### Density and mean nearest-neighbour distance for a set of crystals of space group Fmm2 that contain selenium

The table lists the density and mean nearest-neighbour distance of 11 crystals of space group Fmm2 that contain selenium, calculated with PBEsol in VASP.

<table>
<tr><th>crystal</th><th>density (g/cm³)</th><th>mean nearest-neighbour distance (Å)</th></tr>
<tr><td>ZnCu2GeSe2S2</td><td>5.114</td><td>2.30</td></tr>
<tr><td>ZnAg2GeSe2S2</td><td>5.314</td><td>2.36</td></tr>
<tr><td>ZnAu2GeSe2S2</td><td>6.992</td><td>2.36</td></tr>
<tr><td>Zn2Cd2SeS3</td><td>4.862</td><td>2.40</td></tr>
<tr><td>GaAgHg2Se2S2</td><td>6.698</td><td>2.42</td></tr>
<tr><td>Ag2HgSnSe2S2</td><td>6.138</td><td>2.50</td></tr>
<tr><td>ZnIn2Te2Se2</td><td>5.622</td><td>2.56</td></tr>
<tr><td>Pb2Se3S</td><td>7.451</td><td>2.58</td></tr>
<tr><td>CdAg2SnTe2Se2</td><td>5.962</td><td>2.64</td></tr>
<tr><td>Pb4TeSeS2</td><td>7.463</td><td>2.93</td></tr>
<tr><td>Pb8Te7Se</td><td>8.214</td><td>3.18</td></tr>
</table>

At 8.214 g/cm³, the density of Pb8Te7Se is the highest in the table. At 4.862 g/cm³, that of Zn2Cd2SeS3 is the lowest. Crystals with a higher density mostly have a larger mean nearest-neighbour distance as well. Compare ZnAu2GeSe2S2 with ZnIn2Te2Se2: density 6.992 g/cm³ against 5.622 g/cm³, mean nearest-neighbour distance 2.36 Å against 2.56 Å. The density of ZnAu2GeSe2S2 is higher, and still its mean nearest-neighbour distance is smaller. The 3 crystals that contain lead have a mean density of 7.709 g/cm³, the others one of 5.838 g/cm³.